### Calculated electron affinity, ionisation energy and band gap of films that contain hafnium

For 8 films that contain hafnium, the electron affinity, ionisation energy and band gap were calculated with HSE06@PBE, using GPAW. The results are given in the table below. The geometries used here come from a relaxation carried out beforehand with r2SCAN.

\begin{tabular}{lrrrrr}
\hline
crystal & crystal structure & film & electron affinity (eV) & ionisation energy (eV) & band gap (eV) \\
\hline
ZrHfSe4(010) & P2\_1/m & 4.0 Å & 3.8 & 6.5 & 2.691 \\
HfSnO4(100) & Cmmm & 13.5 Å & 5.5 & 8.7 & 3.178 \\
MgHfIn2O6(11-20) & P-3m1 & 7.0 Å & 3.7 & 7.0 & 3.371 \\
Hf2N2O(101) & I4/mmm & 11.2 Å & 2.2 & 5.7 & 3.554 \\
HfSiO4(010) & Cmmm & 6.6 Å & 4.5 & 8.6 & 4.065 \\
Y2HfO5(001) & Cmcm & 16.1 Å & 1.1 & 5.6 & 4.523 \\
HfO2(001) & Pbca & 5.0 Å & 3.5 & 8.5 & 5.003 \\
ZrHfO4(010) & Pmmn & 3.6 Å & 1.8 & 7.3 & 5.545 \\
\hline
\end{tabular}

The largest band gap in the table belongs to ZrHfO4(010), at 5.545 eV, and the smallest to ZrHfSe4(010), at 2.691 eV. On the whole, a larger band gap goes together with a smaller electron affinity in this table. The tendency does not hold for every pair. For HfSiO4(010), the band gap is larger than for MgHfIn2O6(11-20) (4.065 eV and 3.371 eV), but the electron affinity is larger (4.5 eV and 3.7 eV).